## Computed elastic constant C12, elastic constant C33 and Young's modulus of crystals of space group P-6m2

In the unnamed code, we ran PBE calculations on 10 crystals of space group P-6m2. The table holds the resulting elastic constant C12, elastic constant C33 and Young's modulus.

| crystal | C12 (GPa) | C33 (GPa) | Young's modulus (GPa) |
|---|---|---|---|
| Nb4PC2S | 100.91 | 338 | 288 |
| SiGe | 39.35 | 177 | 132 |
| TaNb2C3 | 168.59 | 703 | 296 |
| HfMoN2 | 183.08 | 446 | 319 |
| TiNbInC | 96.02 | 252 | 227 |
| ZnIn2SiO6 | 176.61 | 93 | 52 |
| Al4As2S3 | 55.74 | 95 | 34 |
| Lu2ScAlO6 | 125.65 | 249 | 199 |
| Al2InCuO4 | 78.51 | 450 | 212 |
| AlGaIn2O6 | 137.04 | 275 | 208 |

On the whole, the elastic constant C33 rises with the Young's modulus: where the Young's modulus is higher, the elastic constant C33 is mostly higher too. One exception is Nb4PC2S, whose Young's modulus of 288 GPa is higher than the 212 GPa of Al2InCuO4, whilst its elastic constant C33, 338 GPa, is lower than 450 GPa.

On average, the Young's modulus is 270 GPa for the 3 crystals that contain niobium. For the remaining crystals it is 165 GPa. With 319 GPa, the Young's modulus of HfMoN2 is the highest in this table. The Young's modulus of Al4As2S3, 34 GPa, is the lowest.